Table of band gap, lattice parameter a and effective electron mass for crystals of space group P6_3/mmc that contain hydrogen

The table below lists the band gap, lattice parameter a and effective electron mass of 6 crystals of space group P6_3/mmc that contain hydrogen, as calculated with PBEsol in GPAW. It is usual for PBEsol to give band gaps that are smaller than those measured.

| crystal | band gap (eV) | a (Å) | electron mass (mₑ) |
|---|---|---|---|
| SrReH9 | 3.43 | 4.95 | 1.456 |
| CaReH9 | 3.00 | 4.80 | 1.590 |
| MgHCl | 2.90 | 4.37 | 0.409 |
| Ca3ReH7 | 1.33 | 5.15 | 0.925 |
| Sr3ReH7 | 0.79 | 5.43 | 0.947 |
| Ba3ReH7 | 0.32 | 5.74 | 2.076 |

In general, a larger band gap goes together with a smaller lattice parameter a. SrReH9 and MgHCl form an exception: with band gap values of 3.43 eV and 2.90 eV, the lattice parameter a of SrReH9 (4.95 Å) is larger than that of MgHCl (4.37 Å). Consider the series Ca3ReH7 5.15 Å, Sr3ReH7 5.43 Å, Ba3ReH7 5.74 Å. Only one element differs from step to step, each time the next one down its group, and the lattice parameter a becomes larger at each step.